# Calculated net spin moment per atom and density of states near the Fermi level for films that contain phosphorus

Listed below are 10 films that contain phosphorus with their net spin moment per atom and density of states near the Fermi level, all calculated in GPAW with PBEsol.

| crystal | crystal structure | film | net moment per atom (μB) | DOS within 0.2 eV of the Fermi level (states/eV per atom) |
|---|---|---|---|---|
| FeCo2WP2(100) | Pmn2_1 | 3.6 Å | 0.4 | 1.010 |
| NbMnP(010) | Pnma | 7.1 Å | 0.4 | 0.905 |
| Mn2P(10-10) | P-62m | 20.8 Å | 1.2 | 0.871 |
| MnP(100) | – | 8 Å, P at the surface | 0.8 | 0.871 |
| Nb2MnCrP2(100) | Pmn2_1 | 5.3 Å | 0.6 | 0.862 |
| CaCoNiP2(100) | I-4m2 | 5.7 Å | 0.0 | 0.716 |
| SrMn2P2(11-20) | P-3m1 | 7.5 Å | 0.9 | 0.681 |
| MnCoP(010) | Pnma | 6.8 Å | 1.0 | 0.665 |
| CsMn2P2(101) | I4/mmm | 10.9 Å | 0.9 | 0.609 |
| LaCo2P2(101) | I4/mmm | 7.1 Å | 0.0 | 0.609 |

For Mn2P(10-10) and Nb2MnCrP2(100), the density of states near the Fermi level is close, at 0.871 states/eV per atom and 0.862 states/eV per atom. The net spin moment per atom, at 1.2 μB and 0.6 μB, is not. The density of states near the Fermi level and the net spin moment per atom vary here without a clear connection.